### Density and volume per atom of crystals of two elements

I calculated the density and volume per atom of 8 crystals of two elements with BLYP+D3(BJ), using VASP, and the values are collected in the table below. Unlike the other columns, the mean atomic mass needs no calculation. The formula determines it.

| crystal | density (g/cm³) | mean atomic mass (u) | volume per atom (Å³) |
|---|---|---|---|
| HgTe (zinc blende) | 7.65 | 164.1 | 35.64 |
| HgS (zinc blende) | 7.26 | 116.3 | 26.60 |
| CuI (P4/nmm) | 6.34 | 95.2 | 24.95 |
| ZrB (rock salt) | 5.91 | 51.0 | 14.34 |
| TaSi2 (P6_422) | 9.22 | 79.0 | 14.24 |
| CdF2 (fluorite) | 6.11 | 50.1 | 13.63 |
| SiO2 (P4_12_12) | 2.52 | 20.0 | 13.19 |
| TaN (WC type) | 14.97 | 97.5 | 10.81 |

The spread in density is set by TaN, at 14.97 g/cm³, and SiO2, at 2.52 g/cm³. As far as I can see, mean atomic mass and density tend to rise together here. HgTe and TaN don't fit the trend. Although HgTe has the higher mean atomic mass (164.1 u versus 97.5 u), its density is lower: 7.65 g/cm³ against 14.97 g/cm³. For HgTe the volume per atom is 35.64 Å³, against 10.81 Å³ for TaN. That is what makes HgTe less dense, even with its heavier atoms.